Lattice parameter a, Drude plasma energy and product of resistivity and mean free path across crystals of the CsCl type

Lattice parameter a, Drude plasma energy and product of resistivity and mean free path, calculated with LAK in VASP 6.6.1, for 8 crystals of the CsCl type. Values are below.

```
crystal	a (Å)	Drude plasma energy (eV)	resistivity × mean free path (×10⁻¹⁶ Ω m²)
VW	3.10	7.453	5.777
VMo	3.10	7.421	6.525
AlCu	2.98	7.079	10.194
OsSi	2.95	6.115	16.314
RuSi	2.93	5.952	16.605
VRe	3.05	4.676	12.967
AlCo	2.85	3.410	22.985
TiFe	2.99	3.156	27.889
```

3 crystals contain vanadium. Their mean lattice parameter a is 3.08 Å. The others average 2.94 Å. Most crystals here follow one pattern. The larger the lattice parameter a, the smaller the product of resistivity and mean free path. A few break it. One case that does not fit: TiFe against OsSi. The lattice parameter a of TiFe is larger (2.99 Å against 2.95 Å). Its product of resistivity and mean free path is larger (27.889 ×10⁻¹⁶ Ω m² against 16.314 ×10⁻¹⁶ Ω m²).